For 11 crystals that contain tin, Debye temperatures were calculated with PET-OMat-S, using UPET 0.3.1. The table gives the results. No calculation went into the mean atomic mass. It is taken from the formula.

| crystal | mean atomic mass (u) | elastic Debye temperature (K) |
|---|---|---|
| AuRhSn2 (P-3m1) | 134 | 219 |
| ZrHfPd2Sn2 (P-4m2) | 120 | 291 |
| Zr3Hf3AlSn (R3) | 119 | 264 |
| LaNi3Sn2 (P6/mmm) | 92 | 294 |
| CsSnCl3 (cubic perovskite) | 72 | 169 |
| TiVCo4Sn2 (P4/nmm) | 71 | 425 |
| Al3Cu12Sn (P-6m2) | 60 | 347 |
| Sn3N4 (I-43d) | 59 | 350 |
| Si3Ge2Sn (P3m1) | 58 | 373 |
| Hf2SiSnO8 (I-4m2) | 53 | 297 |
| Si5SnC6 (Cm) | 28 | 907 |

Crystals with a higher Debye temperature mostly have a lower mean atomic mass. The tendency does not always hold. For TiVCo4Sn2, the Debye temperature is higher than for Hf2SiSnO8 (425 K against 297 K), and still its mean atomic mass is higher (71 u against 53 u). The Debye temperature ranges from 169 K for CsSnCl3 to 907 K for Si5SnC6. Split the table into the 3 crystals that contain silicon and the rest. The mean Debye temperature is 526 K in the first group and 295 K in the second.